### Table of defect formation energy, maximum shift of a host atom and maximum gap near the Fermi level for point defects in crystals that contain silicon

The table below lists the calculated defect formation energy, maximum shift of a host atom and maximum gap near the Fermi level of 9 point defects in crystals that contain silicon, obtained with PBE in Quantum ESPRESSO 7.5.

| crystal | crystal structure | defect | defect formation energy (eV) | max. shift of a host atom (Å) | max. gap near the Fermi level (eV) |
|---|---|---|---|---|---|
| Si3Pb2C5 | C2 | Pb interstitial, cell of 31 atoms | 9.002 | 2.2 | 0.222 |
| Si3N4 | P6_3/m | Li interstitial, cell of 29 atoms | 2.220 | 0.1 | 4.273 |
| Zn2SiO4 | I-42d | Zn interstitial, cell of 29 atoms | 4.144 | 1.6 | 1.697 |
| Ge2SiN4 | P2_1/m | Si-on-Ge antisite (site 2 of 2), cell of 28 atoms | -2.401 | 0.1 | 2.713 |
| MgSiO3 | R32 | Mg-on-Si antisite, cell of 40 atoms | 4.154 | 0.2 | 5.079 |
| Si3GeO8 | Cmmm | F interstitial, cell of 25 atoms | 4.302 | 0.8 | 1.916 |
| SiC | wurtzite | Si-on-C antisite, cell of 36 atoms | 4.804 | 0.3 | 1.639 |
| Si3Ge3N8 | R-3m | Si-on-Ge antisite, cell of 28 atoms | -2.533 | 0.1 | 1.708 |
| SiGe3O8 | C2 | O vacancy (site 1 of 4), cell of 23 atoms | 2.939 | 0.4 | 3.683 |

If only the 3 crystals that contain nitrogen are taken, the mean maximum shift of a host atom is 0.1 Å. Without them it is 0.9 Å. As a rule, though not without exceptions, a larger maximum shift of a host atom goes together with a higher defect formation energy in this table. Against the tendency, the Zn interstitial in Zn2SiO4 combines a larger maximum shift of a host atom than the Si-on-C antisite in SiC (1.6 Å against 0.3 Å) with a defect formation energy that is lower (4.144 eV against 4.804 eV). Likewise, compare the O vacancy in SiGe3O8 with the Mg-on-Si antisite in MgSiO3. The maximum shift of a host atom of the O vacancy in SiGe3O8 is larger (0.4 Å versus 0.2 Å), and still its defect formation energy of 2.939 eV is lower than that of the Mg-on-Si antisite in MgSiO3, which is 4.154 eV. Defect energies are given for neutral defects, with atoms exchanged with the pure elements.